**Films with (100) faces: density of states near the Fermi level, work function, surface energy and mean nearest-neighbour distance**

For 12 films with (100) faces, the density of states near the Fermi level, work function, surface energy and mean nearest-neighbour distance given here were computed with PBEsol, using SIESTA 5.4.2.

```json
[
  {"crystal": "KNi2Se2(100)", "crystal structure": "I4/mmm", "film": "7.8 Å", "DOS within 0.2 eV of the Fermi level (states/eV per atom)": 1.1, "work function (eV)": 3.7, "surface energy (J/m²)": 0.56, "mean nearest-neighbour distance (Å)": 2.5094},
  {"crystal": "CaIn(100)", "crystal structure": "I4/mmm", "film": "3.6 Å", "DOS within 0.2 eV of the Fermi level (states/eV per atom)": 1.2, "work function (eV)": 3.7, "surface energy (J/m²)": 1.07, "mean nearest-neighbour distance (Å)": 3.0729},
  {"crystal": "Cu3Sn(100)", "crystal structure": "Pmmn", "film": "8.7 Å", "DOS within 0.2 eV of the Fermi level (states/eV per atom)": 0.3, "work function (eV)": 4.6, "surface energy (J/m²)": 1.36, "mean nearest-neighbour distance (Å)": 2.6028},
  {"crystal": "Hf2In5(100)", "crystal structure": "P4/mbm", "film": "15.3 Å", "DOS within 0.2 eV of the Fermi level (states/eV per atom)": 0.7, "work function (eV)": 3.6, "surface energy (J/m²)": 1.42, "mean nearest-neighbour distance (Å)": 2.9754},
  {"crystal": "CoNiSi4(100)", "crystal structure": "C2/m", "film": "18.5 Å", "DOS within 0.2 eV of the Fermi level (states/eV per atom)": 0.2, "work function (eV)": 4.9, "surface energy (J/m²)": 1.58, "mean nearest-neighbour distance (Å)": 2.2903},
  {"crystal": "YPt(100)", "crystal structure": "Pnma", "film": "10.4 Å", "DOS within 0.2 eV of the Fermi level (states/eV per atom)": 0.6, "work function (eV)": 1.9, "surface energy (J/m²)": 1.66, "mean nearest-neighbour distance (Å)": 2.8285},
  {"crystal": "SrRu2As2(100)", "crystal structure": "I4/mmm", "film": "8.3 Å", "DOS within 0.2 eV of the Fermi level (states/eV per atom)": 0.8, "work function (eV)": 3.7, "surface energy (J/m²)": 1.66, "mean nearest-neighbour distance (Å)": 2.5695},
  {"crystal": "NiGe(100)", "crystal structure": "Pnma", "film": "10.6 Å", "DOS within 0.2 eV of the Fermi level (states/eV per atom)": 0.4, "work function (eV)": 4.6, "surface energy (J/m²)": 2.12, "mean nearest-neighbour distance (Å)": 2.3575},
  {"crystal": "Cr2In(100)", "crystal structure": "I4/mmm", "film": "9.0 Å", "DOS within 0.2 eV of the Fermi level (states/eV per atom)": 0.8, "work function (eV)": 3.9, "surface energy (J/m²)": 2.14, "mean nearest-neighbour distance (Å)": 2.3773},
  {"crystal": "TiCu(100)", "crystal structure": "P4/nmm", "film": "9.4 Å", "DOS within 0.2 eV of the Fermi level (states/eV per atom)": 0.8, "work function (eV)": 3.1, "surface energy (J/m²)": 2.54, "mean nearest-neighbour distance (Å)": 2.5335},
  {"crystal": "Ni2Cu3(100)", "crystal structure": "C2/m", "film": "3.6 Å", "DOS within 0.2 eV of the Fermi level (states/eV per atom)": 1.2, "work function (eV)": 4.6, "surface energy (J/m²)": 2.69, "mean nearest-neighbour distance (Å)": 2.3716},
  {"crystal": "NbMo(100)", "crystal structure": "P2/m", "film": "6.5 Å", "DOS within 0.2 eV of the Fermi level (states/eV per atom)": 1.2, "work function (eV)": 3.4, "surface energy (J/m²)": 3.33, "mean nearest-neighbour distance (Å)": 2.6239}
]
```

The mean nearest-neighbour distance and the work function largely move against each other, and a smaller work function is found mostly among the crystals whose mean nearest-neighbour distance is larger. Among the crystals that break the pattern are CaIn(100) and TiCu(100), where a larger mean nearest-neighbour distance for CaIn(100) (3.0729 Å against 2.5335 Å) goes with a larger work function (3.7 eV against 3.1 eV).